Table of density, mean nearest-neighbour distance and effective electron mass for crystals that contain titanium

For 9 crystals that contain titanium, this entry gives density, mean nearest-neighbour distance and effective electron mass as obtained from PBE+U calculations in Quantum ESPRESSO 7.5.

| crystal | structure | density (g/cm³) | mean nearest-neighbour distance (Å) | electron mass (mₑ) |
|---|---|---|---|---|
| BaSrHfTiO6 | F-43m | 6.675 | 2.1814 | 0.69 |
| BaTiO3 | cubic perovskite | 5.864 | 2.1884 | 0.69 |
| KLaTi2O6 | Fm-3m | 5.026 | 2.1322 | 0.67 |
| SrTiO3 | cubic perovskite | 4.932 | 2.1403 | 0.66 |
| SrTiSnPbO6 | F-43m | 7.005 | 2.1628 | 0.43 |
| ZrTiPb2O6 | Pmm2 | 7.504 | 2.0462 | 0.34 |
| HfTiPb2O6 | Pmm2 | 8.724 | 2.0588 | 0.33 |
| HfTiPb2O6 | P4mm | 8.780 | 2.0641 | 0.33 |
| MgTiO3 | cubic perovskite | 3.525 | 2.0789 | 0.31 |

Crystals with a larger mean nearest-neighbour distance tend to have a larger effective electron mass as well. MgTiO3 runs against this tendency: its mean nearest-neighbour distance of 2.0789 Å is larger than that of ZrTiPb2O6 (2.0462 Å), yet its effective electron mass, 0.31 mₑ, is smaller than the 0.34 mₑ of ZrTiPb2O6. In this set the mean nearest-neighbour distance is largest for BaTiO3 (2.1884 Å) and smallest for ZrTiPb2O6 (2.0462 Å).